This exercise uses calculated data for 16 point defects in crystals that contain phosphorus. The table gives distance to the site's neighbours and change in volume per atom, obtained with GFN1-xTB in tblite.

| crystal | crystal structure | defect | mean distance to neighbours (Å) | change in volume (%) |
|---|---|---|---|---|
| B6P5N | Cm | 6.67% S | 2.030 | 0.254 |
| Al3As2P | I-4m2 | N-doped, cell of 30 atoms | 2.042 | −3.701 |
| In2AsP | R3m | Ru-doped, cell of 28 atoms | 2.325 | −1.911 |
| GaIn6P7 | R3m | 5.56% Ge | 2.351 | −0.779 |
| Al5GaAsP5 | Cm | 6.67% S | 2.432 | 1.421 |
| Al2GaIn4P7 | R3m | 8.33% Zn | 2.527 | 0.010 |
| Ga6SbAs2P3 | P3m1 | S-doped, cell of 36 atoms | 2.540 | 0.584 |
| GaInP2 | R3m | Hg-doped, cell of 28 atoms | 2.576 | −0.160 |
| Al5Ga3AsP7 | R3m | Sn-doped, cell of 48 atoms | 2.625 | 0.764 |
| AlGa3In2P6 | Cm | 25% Cd | 2.641 | 1.058 |
| Al2GaInP4 | R3m | Pb-doped, cell of 32 atoms | 2.657 | 2.571 |
| Al2InAsP2 | P3m1 | Te-doped, cell of 54 atoms | 2.685 | 1.161 |
| Al3AsP2 | Imm2 | Pb-doped, cell of 30 atoms | 2.753 | 3.156 |
| In6As5P | C222 | Sn-doped, cell of 24 atoms | 2.781 | 1.321 |
| In3AsP2 | P3m1 | Sb-doped, cell of 24 atoms | 2.782 | 1.807 |
| AlGaIn2P4 | R3m | 25% Te | 2.831 | 8.686 |

Next we compare the change in volume per atom with the distance to the site's neighbours. Crystals with a larger change in volume per atom mostly have a larger distance to the site's neighbours as well. Al5GaAsP5 with 6.67% S and Sn-doped Al5Ga3AsP7 run against this tendency. Although Al5GaAsP5 with 6.67% S has the larger change in volume per atom (1.421 %, compared with 0.764 % for Sn-doped Al5Ga3AsP7), its distance to the site's neighbours of 2.432 Å is smaller than the 2.625 Å of Sn-doped Al5Ga3AsP7. The distance to the site's neighbours ranges from 2.030 Å for B6P5N with 6.67% S to 2.831 Å for AlGaIn2P4 with 25% Te. So AlGaIn2P4 with 25% Te has the largest value, and B6P5N with 6.67% S has the smallest.